### Results for point defects in crystals that contain titanium: outward shift of the neighbours, defect formation energy and maximum shift of a host atom

The table lists the outward shift of the neighbours, defect formation energy and maximum shift of a host atom of 7 point defects in crystals that contain titanium, calculated with PBEsol in Quantum ESPRESSO 7.5.

```
crystal  crystal structure                                             defect  mean outward shift of neighbours (Å)  defect formation energy (eV)  max. shift of a host atom (Å)
PbTiO3                P4mm                Pb-on-Ti antisite, cell of 30 atoms                                  0.15                         7.682                           0.25
Ti2Ni         antifluorite                Ni-on-Ti antisite, cell of 24 atoms                                  0.11                        −0.363                           0.22
Ti3CN2               P-3m1         Ti vacancy (site 1 of 3), cell of 47 atoms                                  0.07                         4.087                           0.07
ZrTiSi4               Amm2                Zr-on-Ti antisite, cell of 30 atoms                                  0.05                        −0.094                           0.07
HfTiSi4               Amm2  Ti-on-Si antisite (site 1 of 4), cell of 30 atoms                                  0.03                        −0.127                           0.18
Ti3Al             P6_3/mmc                Al-on-Ti antisite, cell of 24 atoms                                  0.00                        −0.568                           0.06
TiGeO4                Cmmm                Ge-on-Ti antisite, cell of 24 atoms                                 −0.03                         4.394                           0.04
```

Where the outward shift of the neighbours was larger, the maximum shift of a host atom was usually larger too. The Ti vacancy in Ti3CN2 (outward shift of the neighbours 0.07 Å, maximum shift of a host atom 0.07 Å) and the Ti-on-Si antisite in HfTiSi4 (outward shift of the neighbours 0.03 Å, maximum shift of a host atom 0.18 Å) did not fit: the crystal with the larger outward shift of the neighbours had the smaller maximum shift of a host atom.

The defects were neutral, and their energies refer to atoms exchanged with the pure elements.